Calculated density of states near the Fermi level and lattice parameter c, crystals of space group Cmmm that contain nitrogen

The table lists the density of states near the Fermi level and lattice parameter c of 10 crystals of space group Cmmm that contain nitrogen. All values were calculated with r2SCAN in the unnamed plane-wave code.

```
crystal    DOS within 0.2 eV of the Fermi level (states/eV per atom)  c (Å)
Zr3TiN4                                                         0.39   3.19
Ti2NbVN4                                                        0.50   3.01
ZrHfTi2N4                                                       0.41   3.13
ZrHfNb2N4                                                       0.43   3.17
Ti2NbMoN4                                                       0.47   3.06
ZrHf2WN4                                                        0.31   3.19
Y3HfN4                                                          0.14   3.37
Y3TiN4                                                          0.20   3.34
Y3ZrN4                                                          0.14   3.39
Ti2TaNbN4                                                       0.42   3.06
```

- A higher density of states near the Fermi level tended to go with a smaller lattice parameter c in this table.
- Not every pair followed it. ZrHfNb2N4 had a higher density of states near the Fermi level than ZrHfTi2N4 (0.43 states/eV per atom against 0.41 states/eV per atom), but a lattice parameter c of 3.17 Å, which was larger than the 3.13 Å of ZrHfTi2N4.
- Of the crystals in the table, 3 contain yttrium. Their mean lattice parameter c was 3.37 Å, against 3.12 Å for the others.